Computed maximum atomic spin moment and lattice parameter a for crystals with the cubic perovskite structure

Each of the 8 crystals with the cubic perovskite structure below appears with its maximum atomic spin moment and lattice parameter a. The values come from calculations with r2SCAN in VASP.

```
crystal  max. spin moment of an atom (μB)  a (Å)
CsMnF3                              4.633   4.32
RbMnF3                              4.626   4.23
KMnF3                               4.623   4.18
NaMnF3                              4.620   4.13
TlNiF3                              1.721   4.07
RuBiO3                              0.864   3.96
VPbO3                               1.070   3.88
NaMnH3                              4.073   3.74
```

CsMnF3 has the largest maximum atomic spin moment in the table, 4.633 μB, and RuBiO3 the smallest, 0.864 μB. As a rule, the crystals with the larger lattice parameter a also show the larger maximum atomic spin moment. Compare RuBiO3 with NaMnH3: the lattice parameter a of RuBiO3, 3.96 Å, exceeds that of NaMnH3, 3.74 Å, yet the maximum atomic spin moment of RuBiO3, 0.864 μB, is smaller than the 4.073 μB of NaMnH3. Down one group of the periodic table, with only one element changing, the maximum atomic spin moment rises at each step: NaMnF3 4.620 μB, KMnF3 4.623 μB, RbMnF3 4.626 μB, CsMnF3 4.633 μB. A mean maximum atomic spin moment of 4.515 μB characterizes the 5 crystals that contain manganese, while the remaining crystals average 1.218 μB.